Table of defect formation energy and density of states near the Fermi level for point defects in crystals that contain lithium

For 14 point defects in crystals that contain lithium, the table gives the defect formation energy and density of states near the Fermi level as calculated with PBE in VASP 6.6.1.

\begin{tabular}{lrrrr}
\hline
crystal & crystal structure & defect & defect formation energy (eV) & DOS within 0.4 eV of the Fermi level (states/eV per atom) \\
\hline
Li2MgZnAg4 & R-3m & Mg-on-Li antisite, cell of 32 atoms & 0.1 & 0.3 \\
LiGa3 & R-3m & H interstitial, −1.6\% biaxial strain in the (111) plane, cell of 37 atoms & 0.8 & 0.3 \\
Li2LuIn & Heusler & Lu vacancy, cell of 31 atoms & 0.3 & 0.3 \\
Li2Cd4AgAu & R3m & Li-on-Ag antisite, cell of 32 atoms & -0.7 & 0.3 \\
Li2AlPd & F-43m & Pd-on-Al antisite, cell of 32 atoms & 0.3 & 0.4 \\
Li2Zn2GaSb & Pm & Sb-on-Zn antisite (site 5 of 6), cell of 36 atoms & 0.7 & 0.2 \\
Li2AgSn & Heusler & Sn-on-Ag antisite, cell of 32 atoms & 0.0 & 0.3 \\
Li4Fe3MoP4 & Amm2 & Li vacancy (next to 3 Fe, 4 Li, 1 Mo and 5 P), cell of 23 atoms & 1.5 & 0.5 \\
LiB2C4 & Cmmm & Li vacancy, cell of 27 atoms & 2.3 & 0.2 \\
Li2InPd & F-43m & Li vacancy (next to 4 In and 4 Li), cell of 31 atoms & 0.7 & 0.4 \\
LiCu3 & I4/mmm & Cu vacancy (site 1 of 2), −0.5\% biaxial strain in the (110) plane, cell of 31 atoms & 0.9 & 0.3 \\
LiTiO2 & I4\_1/amd & Li vacancy, cell of 31 atoms & 1.5 & 0.4 \\
Li2ZrRh4Bi & R-3m & Li-on-Zr antisite, cell of 32 atoms & 2.6 & 0.4 \\
SrLi4 & P6\_3/mmc & H interstitial, cell of 31 atoms & -0.6 & 0.6 \\
\hline
\end{tabular}

The defect formation energy ranges from -0.7 eV for the Li-on-Ag antisite in Li2Cd4AgAu to 2.6 eV for the Li-on-Zr antisite in Li2ZrRh4Bi. In this set, the defect formation energy does not follow the density of states near the Fermi level in any clear way.

The defects considered are neutral, and the pure elements serve as the reservoirs for exchanged atoms.